Calculated values of the elastic constant C12 and maximum zone-centre phonon frequency without LO shift are reported here for 9 crystals of two elements. All calculations were carried out in UPET 0.3.1 at the PET-MAD-S 1.6 level.

```
crystal    structure  C12 (GPa)  max. phonon at Γ, no LO shift (cm⁻¹)
Zn2C        P4_2/mnm      130.4                                 597.7
YB2           P6/mmm       44.0                                 584.0
Ag2O           Pn-3m       79.7                                 541.7
Sn3P4         P6_3/m       38.4                                 380.9
MgAl          P4/mmm       26.7                                 295.7
TaAl          P4/mmm       47.3                                 287.7
ZnS      zinc blende       61.3                                 276.8
NaF        rock salt       20.8                                 268.5
Ta7Nb          Im-3m      118.5                                 171.6
```

Across these crystals, the elastic constant C12 gives no clear indication of the maximum zone-centre phonon frequency without LO shift. The highest maximum zone-centre phonon frequency without LO shift in the table is found for Zn2C (597.7 cm⁻¹), the lowest for Ta7Nb (171.6 cm⁻¹).